Computed values for crystals that contain zinc: elastic constant C13, bulk modulus and Debye temperature

These are my PBE results from the unnamed code for 12 crystals that contain zinc, listing the elastic constant C13, bulk modulus and Debye temperature of each.

| crystal | structure | C13 (GPa) | bulk modulus (GPa) | elastic Debye temperature (K) |
|---|---|---|---|---|
| ZnAgPt2 | P4/mmm | 141.36 | 163 | 245.0 |
| Zn4Cd3HgSe8 | R3m | 32.08 | 49 | 207.7 |
| ZnCuO2 | P-4m2 | 121.76 | 127 | 334.1 |
| ZnGaCu2 | P4/mmm | 105.16 | 108 | 255.6 |
| CdZnS2 | R3m | 38.73 | 59 | 269.5 |
| ZnSnP2 | I-42d | 47.34 | 65 | 344.9 |
| Mg4ZnO5 | R-3m | 67.93 | 152 | 748.7 |
| MgZnO2 | P-4m2 | 106.64 | 121 | 472.4 |
| ZnTe | wurtzite | 21.94 | 43 | 216.2 |
| ZnAlInSe4 | I-4 | 23.35 | 34 | 228.5 |
| Zn2Hg2SeS3 | P3m1 | 36.83 | 54 | 210.8 |
| ZnBeTeSe | P3m1 | 26.04 | 56 | 294.8 |

The bulk modulus and the elastic constant C13 follow each other fairly well: a higher bulk modulus mostly means a higher elastic constant C13, with some exceptions. One case that doesn't fit is Mg4ZnO5 compared with MgZnO2. The bulk modulus of Mg4ZnO5 is 152 GPa and that of MgZnO2 is 121 GPa, but the elastic constant C13 of Mg4ZnO5 (67.93 GPa) is lower than the 106.64 GPa of MgZnO2.

ZnAgPt2 has the highest bulk modulus in the table at 163 GPa, and ZnAlInSe4 has the lowest bulk modulus at 34 GPa. I get a mean bulk modulus of 133 GPa for the 3 crystals that contain oxygen and 70 GPa for all others.